**Calculated Young's modulus, formation energy and minimum optical phonon frequency for crystals of space group P3m1**

Below are Young's modulus, formation energy and minimum optical phonon frequency of 11 crystals of space group P3m1. They come from MACE-MPA-0 calculations run in MACE.

```json
[
  {"crystal": "Ti3V3Al2C4", "Young's modulus (GPa)": 314.9, "formation energy (eV/atom)": -0.6754, "min. optical phonon at Γ (cm⁻¹)": 77.1},
  {"crystal": "TaNb3SiC3", "Young's modulus (GPa)": 322.4, "formation energy (eV/atom)": -0.5781, "min. optical phonon at Γ (cm⁻¹)": 51.9},
  {"crystal": "Ta3Nb4VC4", "Young's modulus (GPa)": 284.4, "formation energy (eV/atom)": -0.5551, "min. optical phonon at Γ (cm⁻¹)": 40.4},
  {"crystal": "AlGa4InP6", "Young's modulus (GPa)": 102.0, "formation energy (eV/atom)": -0.4052, "min. optical phonon at Γ (cm⁻¹)": 43.0},
  {"crystal": "TiTa2Co8Mo", "Young's modulus (GPa)": 194.6, "formation energy (eV/atom)": -0.1917, "min. optical phonon at Γ (cm⁻¹)": 72.4},
  {"crystal": "TiVCN", "Young's modulus (GPa)": 371.9, "formation energy (eV/atom)": -0.9880, "min. optical phonon at Γ (cm⁻¹)": 206.2},
  {"crystal": "CoNiCu", "Young's modulus (GPa)": 207.9, "formation energy (eV/atom)": 0.0563, "min. optical phonon at Γ (cm⁻¹)": 105.2},
  {"crystal": "AlAuSe2", "Young's modulus (GPa)": 20.9, "formation energy (eV/atom)": -0.3498, "min. optical phonon at Γ (cm⁻¹)": 21.4},
  {"crystal": "GaBAsN", "Young's modulus (GPa)": 127.0, "formation energy (eV/atom)": -0.1977, "min. optical phonon at Γ (cm⁻¹)": 102.2},
  {"crystal": "TaGaGeC", "Young's modulus (GPa)": 58.6, "formation energy (eV/atom)": 0.2019, "min. optical phonon at Γ (cm⁻¹)": 31.9},
  {"crystal": "GePbC", "Young's modulus (GPa)": 30.9, "formation energy (eV/atom)": 0.8534, "min. optical phonon at Γ (cm⁻¹)": 23.1}
]
```

As a tendency, a higher minimum optical phonon frequency goes with a higher Young's modulus. The tendency does not hold for CoNiCu and TaNb3SiC3. CoNiCu has a higher minimum optical phonon frequency (105.2 cm⁻¹ vs. 51.9 cm⁻¹). Its Young's modulus is nonetheless lower (207.9 GPa vs. 322.4 GPa).